## Crystals that contain cobalt: density of states near the Fermi level and formation energy from calculation

Each of the 14 crystals that contain cobalt in this table has its density of states near the Fermi level and formation energy from a PBE calculation run in SIESTA 5.4.2.

| crystal | DOS within 0.2 eV of the Fermi level (states/eV per atom) | formation energy (eV/atom) |
|---|---|---|
| Co3Ni2Pd2 (I4mm) | 1.3 | 0.0347 |
| Co2Rh2Ru (I4/mmm) | 1.2 | 0.0599 |
| Co2NiCu (I4/mmm) | 1.2 | 0.1151 |
| Co2Cu (I4/mcm) | 1.1 | 0.4128 |
| CoNi2Cu4Pt (P4mm) | 1.0 | 0.0880 |
| CrCoCu (Imm2) | 1.0 | 0.2087 |
| Ti3Co2NiSi3 (Amm2) | 0.8 | -0.7949 |
| Fe7Co (C2/m) | 0.7 | -0.0248 |
| Mn3Al3Co2 (P-6m2) | 0.7 | -0.2212 |
| CdCo4PbB4 (Cmmm) | 0.6 | 0.0168 |
| FeCo (CsCl type) | 0.6 | -0.0895 |
| TiCoNi2Ge4 (Pm) | 0.6 | -0.1963 |
| CoAuSi2 (Pmc2_1) | 0.3 | -0.1952 |
| CoPt2Si6 (Immm) | 0.2 | -0.4093 |

As a rule, though not without exceptions, the formation energy is higher where the density of states near the Fermi level is higher. The rule does not hold for every pair. Co3Ni2Pd2 has a higher density of states near the Fermi level than CrCoCu (1.3 states/eV per atom against 1.0 states/eV per atom), yet a lower formation energy (0.0347 eV/atom against 0.2087 eV/atom).